## The change in volume per atom, maximum gap near the Fermi level and distance to the site's neighbours of point defects in crystals that contain indium from calculation

The table lists the change in volume per atom, maximum gap near the Fermi level and distance to the site's neighbours of 10 point defects in crystals that contain indium. I calculated all values with PBEsol in VASP.

```json
[
  {"crystal": "ScInO3", "crystal structure": "R3c", "defect": "Ga-doped, cell of 40 atoms", "change in volume (%)": -1.48, "max. gap near the Fermi level (eV)": 2.899, "mean distance to neighbours (Å)": 2.06},
  {"crystal": "In2O3", "crystal structure": "R-3c", "defect": "25% Si", "change in volume (%)": -7.06, "max. gap near the Fermi level (eV)": 0.788, "mean distance to neighbours (Å)": 1.84},
  {"crystal": "Al2InAsP2", "crystal structure": "P3m1", "defect": "Mg-doped, cell of 24 atoms", "change in volume (%)": -0.65, "max. gap near the Fermi level (eV)": 1.240, "mean distance to neighbours (Å)": 2.49},
  {"crystal": "In2Ge2O7", "crystal structure": "C2/m", "defect": "Sb-doped, cell of 33 atoms", "change in volume (%)": 2.49, "max. gap near the Fermi level (eV)": 1.579, "mean distance to neighbours (Å)": 1.93},
  {"crystal": "Sc3In2N5", "crystal structure": "R-3m", "defect": "20% S", "change in volume (%)": 10.39, "max. gap near the Fermi level (eV)": 0.282, "mean distance to neighbours (Å)": 2.63},
  {"crystal": "Ga2InAsP2", "crystal structure": "P3m1", "defect": "Ge-doped, cell of 24 atoms", "change in volume (%)": 0.90, "max. gap near the Fermi level (eV)": 0.541, "mean distance to neighbours (Å)": 2.47},
  {"crystal": "GaIn3P4", "crystal structure": "P-43m", "defect": "6.25% Te", "change in volume (%)": 2.96, "max. gap near the Fermi level (eV)": 0.632, "mean distance to neighbours (Å)": 2.81},
  {"crystal": "GaInN2", "crystal structure": "P3m1", "defect": "5.56% O", "change in volume (%)": 0.56, "max. gap near the Fermi level (eV)": 0.207, "mean distance to neighbours (Å)": 2.12},
  {"crystal": "Sc3AlInN5", "crystal structure": "R3m", "defect": "20% O", "change in volume (%)": 3.59, "max. gap near the Fermi level (eV)": 0.271, "mean distance to neighbours (Å)": 2.37},
  {"crystal": "TiInF4", "crystal structure": "P-43m", "defect": "Pb-doped, cell of 24 atoms", "change in volume (%)": 13.97, "max. gap near the Fermi level (eV)": 2.153, "mean distance to neighbours (Å)": 3.45}
]
```

Crystals with a larger change in volume per atom mostly have a larger distance to the site's neighbours as well. Sb-doped In2Ge2O7 does not follow this: its change in volume per atom is larger than that of Mg-doped Al2InAsP2 (2.49 % against -0.65 %), yet its distance to the site's neighbours is smaller (1.93 Å against 2.49 Å). Averaged over the 3 crystals that contain oxygen, the distance to the site's neighbours is 1.94 Å. For the rest it is 2.62 Å. At the top of the distance to the site's neighbours range is Pb-doped TiInF4 with 3.45 Å, and at the bottom is In2O3 with 25% Si with 1.84 Å.